Computed outward shift of the neighbours, maximum shift of a host atom and defect formation energy for point defects in crystals that contain platinum

The outward shift of the neighbours, maximum shift of a host atom and defect formation energy of 17 point defects in crystals that contain platinum fill the table below. None of these numbers is measured. MACE 0.3.16 computes them all with MACE-MPA-0.

| crystal | crystal structure | defect | mean outward shift of neighbours (Å) | max. shift of a host atom (Å) | defect formation energy (eV) |
|---|---|---|---|---|---|
| Pt2Sn3 | P6_3/mmc | Sn-on-Pt antisite, cell of 30 atoms | 0.17 | 0.265 | 2.62 |
| PtRu3 | Imm2 | Ru-on-Pt antisite, cell of 36 atoms | -0.02 | 0.028 | -0.17 |
| PtSe2 | – | Pt-on-Se antisite, sheet, cell of 36 atoms | 0.03 | 0.040 | 1.58 |
| Ti2AlPt2As | Pmn2_1 | As-on-Al antisite, cell of 24 atoms | 0.01 | 0.082 | 0.25 |
| MnPt8 | I4/mmm | Mn-on-Pt antisite (next to 2 Mn and 10 Pt), cell of 27 atoms | -0.03 | 0.118 | 0.54 |
| CsPt2Se3 | R-3m | Pt-on-Se antisite, cell of 24 atoms | 0.05 | 0.091 | 2.63 |
| PdPt | P4/mmm | Pt-on-Pd antisite, cell of 32 atoms | 0.00 | 0.015 | 0.07 |
| GaInPt | half-Heusler | Pt-on-In antisite, cell of 24 atoms | -0.06 | 0.079 | 0.79 |
| Rb2PtBr6 | Fm-3m | Br vacancy, cell of 35 atoms | -0.01 | 0.177 | 1.42 |
| Pt4Os | R-3m | Os vacancy, cell of 34 atoms | 0.00 | 0.115 | 1.13 |
| NiPt3Si4 | I4mm | Si vacancy (next to 1 Ni and 5 Pt), cell of 31 atoms | 0.02 | 0.167 | 1.05 |
| Ni5Pt3Si8 | Pm | Ni vacancy (site 4 of 5), cell of 31 atoms | -0.06 | 0.248 | 1.78 |
| PtBi2 | P31m | Bi vacancy (site 3 of 3), cell of 26 atoms | 0.08 | 0.165 | 0.74 |
| LaInPt4 | F-43m | In-on-Pt antisite, cell of 24 atoms | -0.02 | 0.122 | 0.40 |
| Pd5PtSi3 | Amm2 | Pd vacancy (site 2 of 3), cell of 35 atoms | -0.06 | 0.246 | 1.42 |
| CaScPt4 | F-43m | Pt-on-Sc antisite, cell of 24 atoms | -0.01 | 0.211 | 2.30 |
| PdPt2 | CdI2 type | Pd-on-Pt antisite, cell of 27 atoms | 0.00 | 0.006 | -0.07 |

The defect formation energy ranges from -0.17 eV for the Ru-on-Pt antisite in PtRu3 up to 2.63 eV for the Pt-on-Se antisite in CsPt2Se3. Crystals with a higher defect formation energy mostly have a larger maximum shift of a host atom as well. Compare the Pt-on-Se antisite in PtSe2 with the Bi vacancy in PtBi2. The defect formation energy is higher for the Pt-on-Se antisite in PtSe2, 1.58 eV against 0.74 eV, and still the maximum shift of a host atom of the Pt-on-Se antisite in PtSe2 is smaller: 0.040 Å against 0.165 Å.